Computed values for crystals of three elements: density, shear modulus, bulk modulus and formation energy

Each row of the table is one of 10 crystals of three elements. The density, shear modulus, bulk modulus and formation energy are given for each. The calculations used PET-MAD-S 1.6 and were run in UPET.

| crystal | structure | density (g/cm³) | shear modulus (GPa) | bulk modulus (GPa) | formation energy (eV/atom) |
|---|---|---|---|---|---|
| Ge4Sn7C3 | R3m | 6.005 | 34.0 | 66.84 | 0.5507 |
| GaAs2N3 | Pm | 5.118 | 29.0 | 47.89 | 0.2291 |
| AlIrMo6 | P-4m2 | 10.821 | 107.8 | 197.21 | -0.1834 |
| TaNbRe2 | P2/m | 16.645 | 79.2 | 184.40 | -0.1954 |
| Ga3InSb4 | P-4m2 | 5.538 | 26.0 | 46.13 | -0.2249 |
| Al4CuRh | I422 | 5.043 | 18.3 | 112.38 | -0.4348 |
| NaAg4I5 | C2/m | 6.065 | 10.9 | 30.29 | -0.6160 |
| Nb4CN3 | P-3m1 | 8.133 | 186.6 | 267.11 | -1.1814 |
| Cs4SnS4 | P-43m | 3.744 | 8.9 | 14.92 | -1.2122 |
| LuYN2 | P4/mmm | 8.666 | 135.6 | 154.57 | -2.0544 |

For Ge4Sn7C3 the formation energy is 0.5507 eV/atom. No crystal in the table goes above that. For LuYN2 it is -2.0544 eV/atom, and none goes below. Look at the formation energy and bulk modulus columns side by side. No clear trend appears in this set. Compare two groups. Group one: the 3 crystals that contain nitrogen, with a mean formation energy of -1.0022 eV/atom. Group two: the rest, with -0.3309 eV/atom.